The surface energy, mean nearest-neighbour distance and ionisation energy shown below were not measured but calculated, with r2SCAN+D4 in the unnamed plane-wave code, for 10 films that contain gallium.

| crystal | crystal structure | film | surface energy (J/m²) | mean nearest-neighbour distance (Å) | ionisation energy (eV) |
|---|---|---|---|---|---|
| Ga3AlN4(010) | C2/m | 7.5 Å | 2.8 | 1.993 | 4.78 |
| Li3Al2GaO6(010) | C2/m | 4.3 Å | 2.5 | 1.852 | 5.64 |
| Al2Ga2SiO8(001) | C2/m | 7.5 Å | 1.8 | 1.785 | 6.86 |
| Zn2GaNO2(100) | Cmc2_1 | 14.4 Å | 1.1 | 1.908 | 5.74 |
| Ga5AsP3N(100) | Imm2 | 5.6 Å | 1.1 | 2.224 | 4.99 |
| GaAlAs2(11-20) | P3m1 | 12.0 Å | 0.8 | 2.424 | 5.46 |
| GaSb(110) | zinc blende | 8.8 Å | 0.7 | 2.634 | 4.72 |
| AgGaS2(110) | I-42d | 18.0 Å | 0.6 | 2.320 | 6.17 |
| Ga2PN(11-20) | P3m1 | 7.0 Å | 0.6 | 1.993 | 5.50 |
| Ga2AgAsSe2(100) | I-4m2 | 4.0 Å | 0.5 | 2.374 | 4.52 |

There is a clear inverse trend between the mean nearest-neighbour distance and the ionisation energy. On the whole, the crystals with a larger mean nearest-neighbour distance show a lower ionisation energy. We should not expect the rule to hold for every pair. For AgGaS2(110) and Ga3AlN4(010), the mean nearest-neighbour distance values are 2.320 Å and 1.993 Å, so AgGaS2(110) has the larger one, but the ionisation energy values are 6.17 eV and 4.78 eV, and the ionisation energy of AgGaS2(110) is higher. If we separate the crystals that contain oxygen from the others, we find a mean ionisation energy of 6.08 eV for these 3 and 5.16 eV for the remaining ones. If we sort the table by ionisation energy, Al2Ga2SiO8(001) comes out on top with 6.86 eV, and Ga2AgAsSe2(100) sits at the bottom with 4.52 eV.